What follows is a table of 7 crystals that contain germanium together with their quasiparticle mass enhancement, Sommerfeld coefficient and maximum instantaneous d-shell moment. The values are not measured but calculated, using PBEsol+DMFT as implemented in w2dynamics. Before these calculations were made, the structures had been relaxed with a different method, r2SCAN. DMFT describes the paramagnet at 600 K. Unlike the other columns, the mean atomic mass requires no calculation of this kind, since it is fixed by the formula alone.

| crystal | mass enhancement | Sommerfeld coefficient γ (mJ/(K²·mol of atoms)) | mean atomic mass (u) | max. instantaneous moment of a d shell (μB) |
|---|---|---|---|---|
| Ti3GeC2 (P6_3/mmc) | 1.09 | 0.915 | 40.0 | 1.546 |
| Co2SiGe3 (Pn-3m) | 1.15 | 0.715 | 60.6 | 1.308 |
| Co3IrSi3Ge (R3) | 1.28 | 0.489 | 65.7 | 1.334 |
| Ru2SiGe3 (P3m1) | 1.11 | 1.397 | 74.7 | 1.484 |
| NbWSi2Ge2 (Cmmm) | 1.04 | 0.641 | 79.7 | 1.707 |
| MoGe2 (I4/mmm) | 1.07 | 0.438 | 80.4 | 1.711 |
| CoPtSiGe (Pmc2_1) | 1.19 | 0.660 | 88.7 | 1.337 |

The quasiparticle mass enhancement broadly moves against the maximum instantaneous d-shell moment, so that crystals whose maximum instantaneous d-shell moment is larger tend to have a quasiparticle mass enhancement that is smaller. A departure from this tendency is seen for Co3IrSi3Ge and Co2SiGe3. Of the two, Co3IrSi3Ge has the larger maximum instantaneous d-shell moment, 1.334 μB compared with 1.308 μB, whereas its quasiparticle mass enhancement, 1.28, is larger than the 1.15 of Co2SiGe3. The largest maximum instantaneous d-shell moment in the table belongs to MoGe2 and the smallest to Co2SiGe3, the two values being 1.711 μB and 1.308 μB. The 3 crystals that contain cobalt have a mean maximum instantaneous d-shell moment of 1.326 μB, whereas the others average 1.612 μB.